Table of volume per atom, bulk modulus, Debye temperature and longitudinal speed of sound for crystals that contain calcium

For 11 crystals that contain calcium, the volume per atom, bulk modulus, Debye temperature and longitudinal speed of sound were calculated with PBEsol in VASP 6.6.1. The results follow.

| crystal | structure | volume per atom (Å³) | bulk modulus (GPa) | elastic Debye temperature (K) | longitudinal speed of sound (km/s) |
|---|---|---|---|---|---|
| Ca3Pb | Cu3Au type | 31.151 | 29.1 | 252 | 3.8 |
| CaY2Se4 | P2/m | 27.408 | 44.5 | 277 | 4.3 |
| Ca4Te3S | Pm-3m | 29.248 | 43.7 | 279 | 4.4 |
| Ba3CaS4 | Pm-3m | 29.796 | 49.2 | 281 | 4.6 |
| CaHgF4 | P4/mmm | 13.829 | 94.4 | 290 | 4.5 |
| CaMg2SbAs | P-3m1 | 25.374 | 47.0 | 325 | 4.9 |
| CaCd3F8 | Pm-3m | 13.163 | 103.6 | 349 | 5.2 |
| SrCaPd4P4 | Cmmm | 16.745 | 122.8 | 372 | 5.4 |
| Ca2PdO3 | Immm | 12.932 | 123.9 | 510 | 6.5 |
| BaCaZr2O6 | Fm-3m | 14.273 | 164.8 | 575 | 7.4 |
| CaSi2O5 | C2/c | 10.093 | 170.8 | 678 | 8.5 |

Where the bulk modulus is higher, the Debye temperature is mostly higher too. CaY2Se4 and Ca4Te3S depart from this. CaY2Se4 has the higher bulk modulus (44.5 GPa against 43.7 GPa), yet its Debye temperature is lower (277 K against 279 K). The 3 crystals that contain oxygen have a mean bulk modulus of 153.2 GPa, against 66.8 GPa for the others. The highest bulk modulus in the table belongs to CaSi2O5 (170.8 GPa), the lowest to Ca3Pb (29.1 GPa).